### Data brief: longitudinal speed of sound, volume per atom, minimum optical phonon frequency and Young's modulus of crystals that contain selenium

The table lists the longitudinal speed of sound, volume per atom, minimum optical phonon frequency and Young's modulus of 15 crystals that contain selenium, calculated with PET-OMAD-S in UPET 0.3.1.

```
crystal             longitudinal speed of sound (km/s)  volume per atom (Å³)  min. optical phonon at Γ (cm⁻¹)  Young's modulus (GPa)
Hg5Te2Se2S (R3m)                                 2.791                 30.35                             13.9                   33.9
MgCd3TeSe3 (P3m1)                                3.543                 29.26                             26.4                   37.4
Mg2Hg2SeS3 (P3m1)                                3.733                 24.75                             20.5                   39.5
Mg5Se2S3 (I-4m2)                                 5.239                 23.92                             51.0                   40.9
Bi3SbTe3Se3 (Cm)                                 2.671                 30.31                             33.2                   43.5
ZnCd2TeSe2 (P3m1)                                3.578                 28.07                             29.4                   45.5
Mg3BeSeS3 (R3m)                                  5.699                 21.17                             36.8                   47.9
ZnCd2Se3 (I-4m2)                                 3.773                 26.11                             41.5                   50.4
NaTlSb2Se4 (C2/m)                                3.239                 26.48                             46.8                   50.5
MgCu2GeSe4 (I-4)                                 4.277                 22.25                             59.6                   61.0
Zn3Hg2SeS4 (Imm2)                                4.025                 22.07                             24.4                   63.7
ZnCu2GeSe4 (I-42m)                               4.254                 21.38                             62.7                   70.0
Ge8Se5S3 (P2/m)                                  4.490                 20.57                           -107.0                   86.3
ZnAl2Se4 (spinel)                                4.953                 20.98                             79.9                   93.8
ZrSiSe (P4/nmm)                                  5.786                 17.95                            109.1                  177.0
```

Of all entries, ZrSiSe gave the highest Young's modulus (177.0 GPa) and Hg5Te2Se2S the lowest (33.9 GPa). Where the Young's modulus was higher, the volume per atom was usually smaller. ZnCd2TeSe2 and Mg2Hg2SeS3 went against this tendency. ZnCd2TeSe2 had the higher Young's modulus (45.5 GPa against 39.5 GPa), yet its volume per atom (28.07 Å³) was larger than that of Mg2Hg2SeS3 (24.75 Å³). In the phonon table, imaginary frequencies were recorded as negative numbers. Where one appeared, the structure was not stable in this form.